The volume per atom and density of crystals that contain oxygen compared

The table below lists the volume per atom and density of 12 crystals that contain oxygen, all calculated with MACE-MPA-0 in MACE.

| crystal | volume per atom (Å³) | density (g/cm³) |
|---|---|---|
| Hf2N2O (P2_1/m) | 12.5 | 10.7 |
| HfTi2Pb3O9 (P4/mmm) | 13.2 | 8.7 |
| TiNbIr2O8 (Imm2) | 11.4 | 8.0 |
| NaHf2SbO6 (I-42m) | 13.3 | 7.5 |
| ZrHf2TiO8 (P1) | 11.6 | 7.4 |
| LaTiAlPbO6 (F-43m) | 11.8 | 7.3 |
| SiPbO4 (I4_1md) | 11.5 | 7.2 |
| Ba2ScSbO6 (P4/mmm) | 14.4 | 6.2 |
| EuCO3 (R3m) | 13.2 | 5.3 |
| Ge2SnO6 (C2/c) | 13.9 | 4.8 |
| V2O3 (R-3c) | 10.7 | 4.7 |
| Ca2Zn2SO3 (Pmm2) | 14.3 | 4.2 |

The volume per atom does not follow the density in any obvious way here. Density is the mean atomic mass divided by the volume per atom. With the mass in u and the volume in Å³, multiplying this ratio by 1.6605 gives the density in g/cm³. The volume per atom ranges from 10.7 Å³ for V2O3 up to 14.4 Å³ for Ba2ScSbO6.